### Comparing outward shift of the neighbours and maximum shift of a host atom across oxygen vacancies in crystals that contain oxygen

The table lists 18 oxygen vacancies in crystals that contain oxygen together with their outward shift of the neighbours and maximum shift of a host atom. All values were calculated with PET-OMat-S in UPET 0.3.1.

```json
[
  {"crystal": "CO2", "crystal structure": "P4_12_12", "defect": "O vacancy, cell of 23 atoms", "mean outward shift of neighbours (Å)": -0.1, "max. shift of a host atom (Å)": 0.23},
  {"crystal": "MgZn3O4", "crystal structure": "P3m1", "defect": "O vacancy (site 7 of 8), cell of 47 atoms", "mean outward shift of neighbours (Å)": -0.2, "max. shift of a host atom (Å)": 0.27},
  {"crystal": "WMoO6", "crystal structure": "P4mm", "defect": "O vacancy (next to 1 Mo), cell of 31 atoms", "mean outward shift of neighbours (Å)": 0.2, "max. shift of a host atom (Å)": 0.22},
  {"crystal": "WO3", "crystal structure": "P4/nmm", "defect": "O vacancy (next to 2 W), −0.8% biaxial strain in the (001) plane, cell of 31 atoms", "mean outward shift of neighbours (Å)": 0.0, "max. shift of a host atom (Å)": 0.28},
  {"crystal": "HfTiPb2O6", "crystal structure": "Pmm2", "defect": "O vacancy (next to 2 Ti), cell of 29 atoms", "mean outward shift of neighbours (Å)": 0.2, "max. shift of a host atom (Å)": 0.27},
  {"crystal": "BaSrTi2O6", "crystal structure": "I4mm", "defect": "O vacancy (site 1 of 2), cell of 29 atoms", "mean outward shift of neighbours (Å)": 0.1, "max. shift of a host atom (Å)": 0.26},
  {"crystal": "Y2O3", "crystal structure": "P6/mmm", "defect": "O vacancy, cell of 29 atoms", "mean outward shift of neighbours (Å)": 0.1, "max. shift of a host atom (Å)": 0.06},
  {"crystal": "Mg2TiO4", "crystal structure": "Imma", "defect": "O vacancy (next to 3 Mg and 1 Ti), cell of 27 atoms", "mean outward shift of neighbours (Å)": 0.1, "max. shift of a host atom (Å)": 0.14},
  {"crystal": "PbTiO3", "crystal structure": "P4mm", "defect": "O vacancy (1-fold site), cell of 29 atoms", "mean outward shift of neighbours (Å)": 0.1, "max. shift of a host atom (Å)": 0.12},
  {"crystal": "La2YScO6", "crystal structure": "Amm2", "defect": "O vacancy (next to 2 Sc), cell of 29 atoms", "mean outward shift of neighbours (Å)": 0.0, "max. shift of a host atom (Å)": 0.10},
  {"crystal": "KTaO3", "crystal structure": "cubic perovskite", "defect": "O vacancy, cell of 39 atoms", "mean outward shift of neighbours (Å)": 0.1, "max. shift of a host atom (Å)": 0.07},
  {"crystal": "LaYTa2O8", "crystal structure": "P2", "defect": "O vacancy (site 4 of 4), cell of 23 atoms", "mean outward shift of neighbours (Å)": 0.0, "max. shift of a host atom (Å)": 0.16},
  {"crystal": "NiCO3", "crystal structure": "R-3c", "defect": "O vacancy, cell of 29 atoms", "mean outward shift of neighbours (Å)": 0.0, "max. shift of a host atom (Å)": 0.10},
  {"crystal": "AlCo2O4", "crystal structure": "Imma", "defect": "O vacancy (next to 2 Al and 2 Co), cell of 27 atoms", "mean outward shift of neighbours (Å)": 0.2, "max. shift of a host atom (Å)": 0.27},
  {"crystal": "NaLaW2O8", "crystal structure": "I-4", "defect": "O vacancy (site 1 of 2), cell of 23 atoms", "mean outward shift of neighbours (Å)": 0.1, "max. shift of a host atom (Å)": 0.69},
  {"crystal": "ScInSi2O7", "crystal structure": "C2", "defect": "O vacancy (site 3 of 4), cell of 32 atoms", "mean outward shift of neighbours (Å)": -0.3, "max. shift of a host atom (Å)": 0.35},
  {"crystal": "Ba2HfTiO6", "crystal structure": "P4mm", "defect": "O vacancy (next to 1 Ti), cell of 29 atoms", "mean outward shift of neighbours (Å)": 0.4, "max. shift of a host atom (Å)": 0.39},
  {"crystal": "Mg5ZnO6", "crystal structure": "C2/m", "defect": "O vacancy (next to 4 Mg and 2 Zn), cell of 23 atoms", "mean outward shift of neighbours (Å)": 0.0, "max. shift of a host atom (Å)": 0.43}
]
```

We find no clear trend connecting maximum shift of a host atom and outward shift of the neighbours for these crystals. The O vacancy in NaLaW2O8 has the largest maximum shift of a host atom in the table, 0.69 Å. At the other end, the O vacancy in Y2O3 has the smallest maximum shift of a host atom, 0.06 Å.